Point defects in crystals that contain chromium, calculated gap between filled and empty levels and maximum atomic spin moment

The table lists gap between filled and empty levels and maximum atomic spin moment for 6 point defects in crystals that contain chromium, calculated with LDA in CP2K. All geometries come from an earlier relaxation with rev-vdW-DF2.

| crystal | crystal structure | defect | gap between filled and empty levels (eV) | max. spin moment of an atom (μB) |
|---|---|---|---|---|
| CrSiTe3 | R-3 | Sb-doped, cell of 30 atoms | 0.319 | 3.52 |
| CrCl3 | P3_212 | Cl vacancy (site 2 of 3), cell of 23 atoms | 0.294 | 3.55 |
| CrBrO | Pmmn | Br vacancy, cell of 23 atoms | 0.246 | 3.49 |
| CrGaS2Br2 | Pmm2 | 25% Hg | 0.000 | 3.07 |
| CrMoSe2S2 | P3m1 | Cr vacancy, cell of 23 atoms | 0.000 | 0.87 |
| CrInCl2O2 | Pmm2 | Zn-doped, cell of 24 atoms | 0.000 | 2.84 |

A larger maximum atomic spin moment is mostly found in crystals whose gap between filled and empty levels is larger. An exception: Sb-doped CrSiTe3 has a larger gap between filled and empty levels than the Cl vacancy in CrCl3 (0.319 eV against 0.294 eV), while its maximum atomic spin moment is smaller (3.52 μB against 3.55 μB).